The data set covers 16 crystals that contain scandium. For each of them it gives the effective electron mass, effective hole mass and minimum direct gap, calculated with r2SCAN using VASP.

```
crystal     structure  electron mass (mₑ)  hole mass (mₑ)  minimum direct gap (eV)
ScAg2AsS4        P2/m               0.201           0.210                      0.9
Sc2GaN3        I4/mmm               0.298           0.367                      0.9
Sc2GeS4         I-4m2               0.489           0.185                      1.4
LaSc3S6          Imm2               0.704           0.626                      1.4
ScAl2InSe6         Cm               0.264           1.115                      1.5
YSc4Al2N7          Cm               0.405           0.550                      1.6
Sc2TeS2          Immm               0.713           0.292                      1.6
Y2Sc2GaN5         R3m               0.325           0.576                      1.6
YSc2AlN4          R3m               0.294           0.420                      1.8
ScCuSe2          R-3m               0.748           0.399                      1.8
Sc2TaBiO8         I-4               1.346           1.969                      2.1
YScBi2O6         P3m1               0.526           0.596                      2.5
Sc2SO2         I4/mmm               5.001           0.642                      2.8
Sc2TaVO8          I-4               3.400           2.243                      2.9
LaLuSc2O6       P-3m1               0.937           2.012                      3.5
LaScAl2O6         R32               2.093           1.030                      4.2
```

- The 6 crystals that contain oxygen have a mean minimum direct gap of 3.0 eV. For the others, the mean is 1.4 eV.
- On the whole, effective electron mass follows minimum direct gap: where the minimum direct gap is larger, the effective electron mass tends to be larger.
- Against this tendency, YSc2AlN4 has a larger minimum direct gap than LaSc3S6 (1.8 eV against 1.4 eV) but a smaller effective electron mass (0.294 mₑ against 0.704 mₑ).